### Computed band gap, formation energy and lattice parameter a of crystals of space group P3m1

All 14 crystals of space group P3m1 in the table were calculated in GPAW 26.7.0 with RPBE, and the band gap, formation energy and lattice parameter a given are the resulting values. Calculations of this kind do not show whether all of these crystals can be made, and some of them exist only on paper.

```
crystal    band gap (eV)  formation energy (eV/atom)   a (Å)
AlGa2SbP2          0.000                      -0.323  4.0965
TaSiC2             0.000                      -0.015  3.2547
Ga2BSbP2           0.000                       0.115  3.8826
Cd2TeO             0.000                      -0.485  4.1481
Si5Pb              0.000                       0.234  4.0562
InAg2Au            0.000                      -0.007  3.1120
Si4GePb            0.000                       0.213  4.1031
Si5Sn              0.207                       0.109  4.0282
Zn3TeSeS           0.412                      -0.609  4.1446
MgSnTeSe           0.597                      -0.590  4.9753
YInN2              0.636                      -0.568  3.7493
InAlN2             0.849                      -0.358  3.3607
Al5InP6            1.281                      -0.553  3.9737
ScInN2             1.359                      -0.636  3.5821
```

Crystals with a higher formation energy mostly show a smaller band gap, with some exceptions. This does not hold for Si5Sn and Cd2TeO. The formation energy of Si5Sn is higher (0.109 eV/atom against -0.485 eV/atom), but its band gap of 0.207 eV is larger than the 0.000 eV of Cd2TeO. Of all the entries, Si5Pb comes out with the highest formation energy (0.234 eV/atom) and ScInN2 with the lowest formation energy (-0.636 eV/atom).